**Density, Debye temperature and shear modulus for crystals that contain nickel**

We start from a table of 8 crystals that contain nickel. For each one it gives the density, Debye temperature and shear modulus, as calculated with PBEsol in the unnamed plane-wave code.

```
crystal                density (g/cm³)  elastic Debye temperature (K)  shear modulus (GPa)
Al2NiRu (P4/mmm)                   7.1                         558.23               108.70
MnAlFeNi (F-43m)                   7.2                         561.02               103.79
TiAlNiRu (P4mm)                    7.4                         509.83                97.26
LuY3Ni4Sb4 (P-43m)                 7.9                         343.30                63.74
Ni2CuSn3 (R-3c)                    8.7                         306.71                48.77
Co2NiCuSn4 (C2/m)                  8.8                         315.58                51.82
HfNiGe (half-Heusler)             10.6                         380.95                89.81
CoNiRu2 (Pmmm)                    11.2                         536.14               152.13
```

The highest shear modulus in the table is that of CoNiRu2, at 152.13 GPa. At the other end stands Ni2CuSn3, with 48.77 GPa. If we order the crystals by Debye temperature, the shear modulus mostly increases along the list as well. Not every pair follows this. Although MnAlFeNi has a higher Debye temperature than CoNiRu2 (561.02 K against 536.14 K), its shear modulus is lower (103.79 GPa against 152.13 GPa).